The table lists the outward shift of the neighbours, gap between filled and empty levels and maximum shift of a host atom of 11 point defects in crystals that contain germanium, calculated with PBE in VASP.

| crystal | crystal structure | defect | mean outward shift of neighbours (Å) | gap between filled and empty levels (eV) | max. shift of a host atom (Å) |
|---|---|---|---|---|---|
| Si4Ge3Sn | Cm | Sn-on-Si antisite (next to 2 Ge and 2 Si), cell of 32 atoms | 0.18 | 0.1 | 0.18 |
| Si8Ge7Sn | R3m | Sn-on-Si antisite (site 5 of 8), cell of 48 atoms | 0.18 | 0.1 | 0.18 |
| LiGeBO4 | I-4 | B vacancy, cell of 34 atoms | 0.15 | 0.7 | 0.18 |
| Zn2GeSnO6 | R3 | Zn-on-Ge antisite, cell of 40 atoms | 0.12 | 0.0 | 0.19 |
| Ge7Sn | P3m1 | Sn-on-Ge antisite (site 3 of 7), cell of 32 atoms | 0.11 | 0.1 | 0.14 |
| Si3Ge3N8 | R3 | Ge-on-Si antisite, cell of 28 atoms | 0.10 | 2.7 | 0.10 |
| Mg2TiGeO6 | R3 | O vacancy (site 1 of 2), cell of 39 atoms | 0.06 | 2.2 | 0.29 |
| Mg2SiGeO6 | Cm | Mg vacancy (6-fold site), cell of 29 atoms | 0.02 | 0.0 | 0.19 |
| Zr2SiGeO8 | I-4 | O vacancy (next to 1 Si), cell of 23 atoms | -0.20 | 2.0 | 0.20 |
| Ge | P6_3/mmc | Ge vacancy (site 1 of 2), cell of 31 atoms | -0.26 | 0.0 | 0.41 |
| Si4Ge3Sn3 | R3m | Sn vacancy (next to 4 Ge), cell of 29 atoms | -0.61 | 0.0 | 0.69 |

The tendency is clear but not strict: a larger maximum shift of a host atom usually means a smaller outward shift of the neighbours. The Sn-on-Si antisite in Si4Ge3Sn goes against this: its maximum shift of a host atom is larger than that of the Ge-on-Si antisite in Si3Ge3N8 (0.18 Å against 0.10 Å), yet its outward shift of the neighbours is larger (0.18 Å against 0.10 Å). Maximum shift of a host atom ranges from 0.10 Å for the Ge-on-Si antisite in Si3Ge3N8 to 0.69 Å for the Sn vacancy in Si4Ge3Sn3.